The table lists the maximum zone-centre phonon frequency without LO shift, mean nearest-neighbour distance and minimum direct gap of 6 crystals that contain fluorine, calculated with PBE+D3(BJ) in GPAW 26.7.0.

<table>
<tr><th>crystal</th><th>structure</th><th>max. phonon at Γ, no LO shift (cm⁻¹)</th><th>mean nearest-neighbour distance (Å)</th><th>minimum direct gap (eV)</th></tr>
<tr><td>BeF2</td><td>Ibam</td><td>1059.4</td><td>1.59</td><td>8.390</td></tr>
<tr><td>CaF2</td><td>fluorite</td><td>318.7</td><td>2.37</td><td>7.509</td></tr>
<tr><td>HfF4</td><td>P2/c</td><td>556.6</td><td>2.12</td><td>6.377</td></tr>
<tr><td>Na4SrS2F2</td><td>P4/mmm</td><td>317.8</td><td>2.45</td><td>1.825</td></tr>
<tr><td>Na4SrSe2F2</td><td>P4/mmm</td><td>278.9</td><td>2.51</td><td>1.526</td></tr>
<tr><td>Na4SrTe2F2</td><td>P4/mmm</td><td>251.1</td><td>2.61</td><td>0.837</td></tr>
</table>

The maximum zone-centre phonon frequency without LO shift and the mean nearest-neighbour distance place the crystals in opposite orders, without exception.